### Mean nearest-neighbour distance, ionisation energy and minimum direct gap of sheets that contain fluorine

Here are calculated mean nearest-neighbour distance, ionisation energy and minimum direct gap for 6 sheets that contain fluorine. The calculations were done with PBE+D3(BJ) in VASP 6.6.1.

| crystal | form | mean nearest-neighbour distance (Å) | ionisation energy (eV) | minimum direct gap (eV) |
|---|---|---|---|---|
| BaSnF4 | 2 layers | 2.3449 | 5.56 | 3.43 |
| CdF2 | turned 180°, F over F | 2.2794 | 8.85 | 3.62 |
| TiSnF8 | 2 layers | 1.8898 | 10.55 | 3.71 |
| BiAsN2F2 | 2 layers | 1.8322 | 6.05 | 2.29 |
| CuAuO4F2 | 2 layers | 1.6299 | 7.01 | 1.02 |
| AgSO3F | 2 layers | 1.6138 | 6.76 | 2.18 |

Crystals with a larger minimum direct gap mostly have a larger mean nearest-neighbour distance as well, though not in every case. One case against the trend: for TiSnF8 the minimum direct gap is 3.71 eV and the mean nearest-neighbour distance is 1.8898 Å, for BaSnF4 the minimum direct gap is 3.43 eV and the mean nearest-neighbour distance is 2.3449 Å. The larger minimum direct gap here comes with the smaller mean nearest-neighbour distance. The largest minimum direct gap in the table belongs to TiSnF8 (3.71 eV), the smallest to CuAuO4F2 (1.02 eV).